Calculated surface energy, density of states near the Fermi level and band gap of films with (11-20) faces

This section records the surface energy, density of states near the Fermi level and band gap calculated for 9 films with (11-20) faces. All values came from LDA calculations carried out in SIESTA.

| crystal | crystal structure | film | surface energy (J/m²) | DOS within 0.2 eV of the Fermi level (states/eV per atom) | band gap (eV) |
|---|---|---|---|---|---|
| HfTiN2(11-20) | P-6m2 | 7.5 Å | 3.38 | 0.61 | 0.0 |
| CoNi(11-20) | WC type | 3.7 Å | 3.48 | 1.70 | 0.0 |
| MoN(11-20) | P6_3/mmc | 4.2 Å | 3.07 | 0.45 | 0.0 |
| ZnSnSb2(11-20) | R3m | 6.7 Å | 0.62 | 0.52 | 0.0 |
| Mg(11-20) | R-3m | 9.6 Å | 0.94 | 0.49 | 0.0 |
| CaSiGe(11-20) | R3m | 5.8 Å | 1.08 | 0.74 | 0.0 |
| AuSn(11-20) | NiAs type | 8.6 Å | 1.03 | 0.41 | 0.0 |
| Bi(11-20) | R-3m | 4.5 Å | 0.43 | 0.32 | 0.0 |
| AuPt(11-20) | WC type | 12.5 Å | 2.13 | 0.58 | 0.0 |

The surface energy ranged from 0.43 J/m² for Bi(11-20) to 3.48 J/m² for CoNi(11-20). A higher surface energy was usually found in the crystals whose density of states near the Fermi level was higher. This tendency did not hold for ZnSnSb2(11-20) and MoN(11-20). Although ZnSnSb2(11-20) had the higher density of states near the Fermi level (0.52 states/eV per atom against 0.45 states/eV per atom), its surface energy of 0.62 J/m² was lower than the 3.07 J/m² of MoN(11-20).